## Elastic constant C44, Poisson's ratio and lattice parameter a computed for crystals of space group Pm-3n

The table lists elastic constant C44, Poisson's ratio and lattice parameter a for 12 crystals of space group Pm-3n, calculated with PET-OMat-S in UPET.

<table>
<tr><th>crystal</th><th>C44 (GPa)</th><th>Poisson's ratio</th><th>a (Å)</th></tr>
<tr><td>Mo3Si</td><td>109.25</td><td>0.27</td><td>4.904</td></tr>
<tr><td>AlMo3</td><td>95.42</td><td>0.30</td><td>4.960</td></tr>
<tr><td>Nb3Ir</td><td>84.34</td><td>0.29</td><td>5.176</td></tr>
<tr><td>CoMo3</td><td>76.75</td><td>0.32</td><td>4.876</td></tr>
<tr><td>PtMo3</td><td>57.53</td><td>0.36</td><td>5.004</td></tr>
<tr><td>Nb3Sb</td><td>46.97</td><td>0.35</td><td>5.319</td></tr>
<tr><td>Ta3Ga</td><td>41.48</td><td>0.38</td><td>5.198</td></tr>
<tr><td>Ti3Ge</td><td>40.51</td><td>0.32</td><td>5.045</td></tr>
<tr><td>Hf3Ge</td><td>33.29</td><td>0.32</td><td>5.438</td></tr>
<tr><td>Nb3Al</td><td>31.25</td><td>0.40</td><td>5.213</td></tr>
<tr><td>AgMo3</td><td>21.48</td><td>0.41</td><td>5.042</td></tr>
<tr><td>TiGe3</td><td>3.68</td><td>0.43</td><td>5.157</td></tr>
</table>

Of all entries, Mo3Si has the highest elastic constant C44, 109.25 GPa, and TiGe3 the lowest, 3.68 GPa. A higher Poisson's ratio is mostly accompanied by a lower elastic constant C44. The tendency does not hold for PtMo3 compared with Ti3Ge. Although the Poisson's ratio of PtMo3 is higher (0.36 against 0.32), its elastic constant C44, 57.53 GPa, is higher than the 40.51 GPa of Ti3Ge. Mean elastic constant C44: 25.83 GPa for the 3 crystals that contain germanium, 62.72 GPa for the remaining crystals.